# Crystals with the half-Heusler structure: calculated maximum instantaneous d-shell moment and band gap

Below we give the maximum instantaneous d-shell moment and band gap for 10 crystals with the half-Heusler structure, as calculated with PBEsol+DMFT in w2dynamics. Before computing these values, we optimize the structures with r2SCAN. The DMFT results are for the paramagnetic state at 600 K. We obtain the mean atomic mass from the chemical formula, not from the calculations.

| crystal | max. instantaneous moment of a d shell (μB) | mean atomic mass (u) | band gap (eV) |
|---|---|---|---|
| NbInPt | 1.8 | 134.3 | 0.47 |
| TiGaAu | 1.6 | 104.9 | 0.58 |
| TiRuTe | 1.6 | 92.2 | 0.82 |
| HfPdSn | 0.8 | 134.5 | 0.29 |
| NbRhSi | 1.7 | 74.6 | 0.51 |
| InNiBi | 0.9 | 127.5 | 0.00 |
| TiRhAs | 1.6 | 75.2 | 0.83 |
| TiPdSn | 1.6 | 91.0 | 0.38 |
| ZrPdSn | 0.8 | 105.5 | 0.37 |
| ZrRhAs | 1.2 | 89.7 | 1.25 |

The table spans band gap values between 0.00 eV, for InNiBi, and 1.25 eV, for ZrRhAs. A higher mean atomic mass mostly goes with a smaller band gap in this set. NbInPt and ZrPdSn illustrate a departure: the mean atomic mass is 134.3 u for NbInPt and 105.5 u for ZrPdSn, but the band gap of NbInPt (0.47 eV) is larger than that of ZrPdSn (0.37 eV). Along the series TiPdSn 0.38 eV, ZrPdSn 0.37 eV, HfPdSn 0.29 eV, only one element changes, moving down a group, and the band gap falls at each step. Averaged over the 3 crystals that contain rhodium, the band gap is 0.86 eV. The other crystals give a mean of 0.42 eV. TiPdSn and ZrRhAs show that a similar mean atomic mass (91.0 u, 89.7 u) does not imply a similar band gap (0.38 eV, 1.25 eV).